The table below lists the density, Fermi velocity and maximum zone-centre phonon frequency without LO shift of 15 crystals of the CsCl type, all calculated with optB88-vdW in VASP.

| crystal | density (g/cm³) | mean Fermi velocity (×10⁵ m/s) | max. phonon at Γ, no LO shift (cm⁻¹) |
|---|---|---|---|
| YMg | 3.501 | 2.9 | 221 |
| YZn | 5.680 | 2.9 | 139 |
| AlFe | 5.830 | 3.1 | 338 |
| VFe | 7.529 | 2.8 | 191 |
| TiRh | 8.386 | 3.4 | 175 |
| FeCo | 8.400 | 3.5 | 227 |
| CdCu | 8.943 | 14.2 | 149 |
| ZrRh | 9.045 | 5.4 | 154 |
| ZrRu | 9.164 | 6.5 | 180 |
| VRu | 9.332 | 3.0 | 42 |
| NbMo | 9.340 | 8.4 | 248 |
| ZnRh | 10.148 | 5.0 | 215 |
| YAu | 10.272 | 6.1 | 100 |
| TaMo | 13.665 | 8.0 | 219 |
| WMo | 14.530 | 6.3 | 172 |

- No crystal in the table exceeds CdCu in Fermi velocity (14.2 ×10⁵ m/s), and none falls below VFe (2.8 ×10⁵ m/s).
- Compare the Fermi velocity with the density: where one is higher, the other is usually higher too.
- CdCu and ZnRh go against this. The Fermi velocity is higher for CdCu (14.2 ×10⁵ m/s) than for ZnRh (5.0 ×10⁵ m/s), whereas the density of CdCu, 8.943 g/cm³, is lower than that of ZnRh, 10.148 g/cm³.